For 10 crystals that contain gallium, the density, Poisson's ratio and mean nearest-neighbour distance were calculated with SevenNet-l3i5 using SevenNet, and the results are collected in the following table. Derived from the formula alone, the mean atomic mass is not a calculated result.

```
crystal              density (g/cm³)  mean atomic mass (u)  Poisson's ratio  mean nearest-neighbour distance (Å)
MgGaIn2 (I-4m2)                  5.7                 80.92             0.47                               3.1447
Ga2In3Sb3As2 (R3m)               5.3                 99.90             0.33                               2.7039
Ga2In2Sb3P (R3m)                 5.2                 95.67             0.28                               2.6218
AlGa2InSb3As (Cm)                5.0                 90.18             0.31                               2.6198
Ga2In2SbAs3 (Cm)                 5.3                 89.45             0.30                               2.5778
Al10GaInAs12 (Amm2)              3.9                 56.39             0.29                               2.4894
Ga4In2As5P (Cm)                  5.0                 76.18             0.28                               2.4853
AlGa4InP6 (P3m1)                 3.9                 50.54             0.27                               2.4034
Ga2InBiO6 (R3)                   7.5                 55.92             0.34                               2.0448
GaInN2 (P3m1)                    6.4                 53.14             0.30                               2.0178
```

In most cases, a crystal with a higher Poisson's ratio also has a higher density. Ga2In3Sb3As2 and GaInN2 run against this tendency: the Poisson's ratio of Ga2In3Sb3As2 is higher (0.33 against 0.30), yet its density is lower (5.3 g/cm³ against 6.4 g/cm³). The Poisson's ratio spans from 0.27 for AlGa4InP6 up to 0.47 for MgGaIn2.